**Computed distance to the site's neighbours, change in volume per atom and density of states near the Fermi level, point defects in crystals that contain sulfur**

Given: the distance to the site's neighbours, change in volume per atom and density of states near the Fermi level of 10 point defects in crystals that contain sulfur, as calculated with LDA in GPAW.

| crystal | crystal structure | defect | mean distance to neighbours (Å) | change in volume (%) | DOS within 0.4 eV of the Fermi level (states/eV per atom) |
|---|---|---|---|---|---|
| TaMoS4 | P-6m2 | 25% Cl | 2.512 | 0.0 | 0.679 |
| NiS | NiAs type | 16.7% P, −1.5% biaxial strain in the (0001) plane | 2.232 | 0.5 | 0.589 |
| NbSeS | R3m | 25% P | 2.417 | 1.2 | 0.571 |
| TiS | NiAs type | 12.5% Se | 2.500 | 1.9 | 0.556 |
| TiPt2Se4S2 | P3m1 | 25% As | 2.452 | -1.6 | 0.434 |
| ZrHfTeS3 | P3m1 | 16.7% As | 2.714 | -1.9 | 0.327 |
| TaWS4 | P-3m1 | 12.5% As | 2.759 | 0.2 | 0.325 |
| NbWSe2S2 | P3m1 | 25% Bi | 3.046 | 2.9 | 0.309 |
| Ge5Se3S7 | P3m1 | 14.3% Cl | 2.611 | 1.4 | 0.252 |
| GeSeS | P-3m1 | 12.5% In | 2.634 | 1.3 | 0.246 |

Crystals with a larger distance to the site's neighbours mostly have a lower density of states near the Fermi level. Compare TaMoS4 with 25% Cl and NbSeS with 25% P: TaMoS4 with 25% Cl has the larger distance to the site's neighbours (2.512 Å, 2.417 Å), but the higher density of states near the Fermi level (0.679 states/eV per atom, 0.571 states/eV per atom). Of these, TaMoS4 with 25% Cl has the highest density of states near the Fermi level (0.679 states/eV per atom) and GeSeS with 12.5% In the lowest density of states near the Fermi level (0.246 states/eV per atom).